## The outward shift of the neighbours, density of states near the Fermi level and maximum shift of a host atom of point defects in crystals that contain copper

Here are 12 point defects in crystals that contain copper, each with its outward shift of the neighbours, density of states near the Fermi level and maximum shift of a host atom as calculated by PBE. The calculations were run in Quantum ESPRESSO 7.5.

| crystal | crystal structure | defect | mean outward shift of neighbours (Å) | DOS within 0.4 eV of the Fermi level (states/eV per atom) | max. shift of a host atom (Å) |
|---|---|---|---|---|---|
| SrCu5 | P6/mmm | Sr vacancy, +3% biaxial strain in the (0001) plane, cell of 35 atoms | -0.016 | 0.375 | 0.285 |
| CaCuO2 | P4/mmm | Ca-on-Cu antisite, cell of 32 atoms | 0.108 | 0.161 | 0.157 |
| SrCaCu2O4 | P4/mmm | Ca vacancy, cell of 31 atoms | 0.142 | 0.353 | 0.143 |
| LiCu3 | I4/mmm | Cu vacancy (site 1 of 2), −0.5% biaxial strain in the (110) plane, cell of 31 atoms | -0.020 | 0.323 | 0.138 |
| AlCuPt2 | Pmmm | Al vacancy, +1% biaxial strain in the (100) plane, cell of 31 atoms | -0.010 | 0.327 | 0.107 |
| Cu4SbAs | P4mm | Sb vacancy, cell of 23 atoms | -0.067 | 0.343 | 0.107 |
| CuIrMo6 | P4/mmm | Mo vacancy (next to 4 Ir and 8 Mo), cell of 31 atoms | -0.032 | 0.864 | 0.058 |
| Al5CuWMo | P4/mmm | Mo-on-Cu antisite, cell of 32 atoms | 0.025 | 0.356 | 0.053 |
| TiNiCu | I4mm | Ni vacancy, cell of 26 atoms | -0.018 | 0.567 | 0.035 |
| CuPt | R-3m | Cu-on-Pt antisite, cell of 32 atoms | -0.025 | 0.520 | 0.027 |
| Al4CuRu | R-3m | Ru vacancy, cell of 23 atoms | 0.011 | 0.403 | 0.023 |
| CoNiCu | P3m1 | Ni-on-Co antisite, cell of 27 atoms | 0.004 | 1.078 | 0.011 |

As a rule of thumb, the density of states near the Fermi level runs against the maximum shift of a host atom here. A crystal whose maximum shift of a host atom is larger mostly has a density of states near the Fermi level that is lower. The tendency does not hold everywhere. Compared with the Al vacancy in AlCuPt2, the Sr vacancy in SrCu5 has a larger maximum shift of a host atom (0.285 Å against 0.107 Å) but a higher density of states near the Fermi level (0.375 states/eV per atom against 0.327 states/eV per atom). The highest density of states near the Fermi level belongs to the Ni-on-Co antisite in CoNiCu (1.078 states/eV per atom), while the Ca-on-Cu antisite in CaCuO2 has the lowest (0.161 states/eV per atom).